### Calculated density of states near the Fermi level and work function of films that contain tungsten

Below, the density of states near the Fermi level and work function are listed for 16 films that contain tungsten. These values were obtained from calculations with LDA in VASP. Before these calculations, the structures were relaxed with PBEsol.

| crystal | crystal structure | film | DOS within 0.2 eV of the Fermi level (states/eV per atom) | work function (eV) |
|---|---|---|---|---|
| TiWC(11-20) | P3m1 | 7.5 Å | 0.8 | 3.9 |
| W2Mo5(001) | – | 11 Å, W at the surface | 0.9 | 4.5 |
| WMo2(010) | Fmmm | 11.1 Å | 0.8 | 4.9 |
| WMoSi4(100) | C2/m | 11.7 Å | 0.4 | 4.7 |
| TaW2(001) | Fmmm | 13.5 Å | 0.6 | 5.1 |
| VW(010) | Cmmm | 8.8 Å | 0.9 | 5.0 |
| Nb2W(001) | – | 10 Å, Nb at the surface | 1.3 | 4.1 |
| WSiGe(110) | I4mm | 4.6 Å | 0.9 | 4.7 |
| Ta2W(110) | – | 14 Å, W at the surface | 1.1 | 5.0 |
| NiPtW(100) | Imm2 | 4.1 Å | 1.1 | 5.2 |
| NiW(110) | P4/mmm | 11.3 Å | 0.9 | 4.7 |
| HfW(110) | CsCl type | 7.0 Å | 1.3 | 4.8 |
| WGe2(110) | I4/mmm | 7.0 Å | 0.6 | 4.7 |
| Nb3WC2(100) | – | 11 Å, W at the surface | 0.6 | 4.4 |
| TaWC(11-20) | P3m1 | 7.7 Å | 0.8 | 4.3 |
| TaWMo(100) | Fmm2 | 7.9 Å | 1.0 | 4.4 |

When the crystals are compared by density of states near the Fermi level and by work function, no clear connection between the two is found. Averaged over the 3 crystals that contain carbon, the work function comes to 4.2 eV. The other crystals give a mean of 4.8 eV. The largest work function in the table is found for NiPtW(100) (5.2 eV), and the smallest for TiWC(11-20) (3.9 eV).